### Table of distance to the site's neighbours and maximum gap near the Fermi level for aluminium-doped crystals

For 8 aluminium-doped crystals I ran PBEsol calculations in the unnamed code. The table shows the resulting distance to the site's neighbours and maximum gap near the Fermi level.

| crystal | crystal structure | defect | mean distance to neighbours (Å) | max. gap near the Fermi level (eV) |
|---|---|---|---|---|
| Mg3Zn2O5 | R-3m | Al-doped, cell of 40 atoms | 1.9751 | 2.31 |
| SiGe3O8 | C2/m | Al-doped, cell of 48 atoms | 1.8874 | 2.31 |
| Ga2S3 | P6_1 | Al-doped, cell of 30 atoms | 2.2699 | 1.80 |
| ZnGa2S4 | – | Al-doped, sheet, cell of 28 atoms | 2.4205 | 1.34 |
| InCuSiSe4 | I-4 | Al-doped, cell of 35 atoms | 2.4002 | 1.04 |
| ScFeBi2O6 | R3 | Al-doped, cell of 40 atoms | 1.9562 | 0.90 |
| BeCdGe2As4 | I-4 | Al-doped, cell of 40 atoms | 2.4669 | 0.32 |
| SiGe4 | R-3m | Al-doped, cell of 70 atoms | 2.4564 | 0.24 |

Al-doped Mg3Zn2O5 and Al-doped ScFeBi2O6 are a good example that a similar distance to the site's neighbours doesn't mean a similar maximum gap near the Fermi level. The distance to the site's neighbours values are 1.9751 Å and 1.9562 Å, the maximum gap near the Fermi level values 2.31 eV and 0.90 eV. The distance to the site's neighbours and the maximum gap near the Fermi level run against each other fairly well: a larger distance to the site's neighbours mostly means a smaller maximum gap near the Fermi level, with some exceptions. It doesn't hold for every pair. For Al-doped Ga2S3 I get a distance to the site's neighbours of 2.2699 Å and a maximum gap near the Fermi level of 1.80 eV, for Al-doped ScFeBi2O6 a distance to the site's neighbours of 1.9562 Å and a maximum gap near the Fermi level of 0.90 eV, so Al-doped Ga2S3 has the larger distance to the site's neighbours but its maximum gap near the Fermi level is larger.